### Density of states near the Fermi level and work function across a set of films with (11-20) faces

Calculations with PBEsol in VASP 6.6.1 provide the density of states near the Fermi level and work function of the 10 films with (11-20) faces gathered in the table below.

| crystal | crystal structure | film | DOS within 0.2 eV of the Fermi level (states/eV per atom) | work function (eV) |
|---|---|---|---|---|
| BaHfO2(11-20) | R3m | 7.3 Å | 0.68 | 2.256 |
| TiWN(11-20) | P3m1 | 7.5 Å | 0.67 | 3.674 |
| AlNiCu(11-20) | P3m1 | 6.7 Å | 0.64 | 4.463 |
| HfMoN2(11-20) | P-6m2 | 7.3 Å | 0.55 | 4.097 |
| AuPd2Sn2(11-20) | P3m1 | 4.4 Å | 0.51 | 4.621 |
| Ag(11-20) | hcp | 5.7 Å | 0.38 | 4.333 |
| Al5As3P2(11-20) | – | 9 Å, P at the surface | 0.28 | 5.205 |
| LiGaSnAs2(11-20) | – | 8 Å, Ga at the surface | 0.28 | 4.486 |
| Si3C(11-20) | P3m1 | 6.8 Å | 0.25 | 4.690 |
| TaSiC2(11-20) | P3m1 | 8.0 Å | 0.25 | 4.146 |

A similar density of states near the Fermi level does not imply a similar work function, as BaHfO2(11-20) and TiWN(11-20) show: their densities of states near the Fermi level of 0.68 states/eV per atom and 0.67 states/eV per atom nearly coincide, while their work functions are 2.256 eV and 3.674 eV. The work function broadly moves against the density of states near the Fermi level, so that crystals whose density of states near the Fermi level is higher tend to have a work function that is smaller. Compare AuPd2Sn2(11-20) and TaSiC2(11-20). Although the density of states near the Fermi level of AuPd2Sn2(11-20) is higher (0.51 states/eV per atom against 0.25 states/eV per atom), its work function (4.621 eV) is larger than the 4.146 eV of TaSiC2(11-20).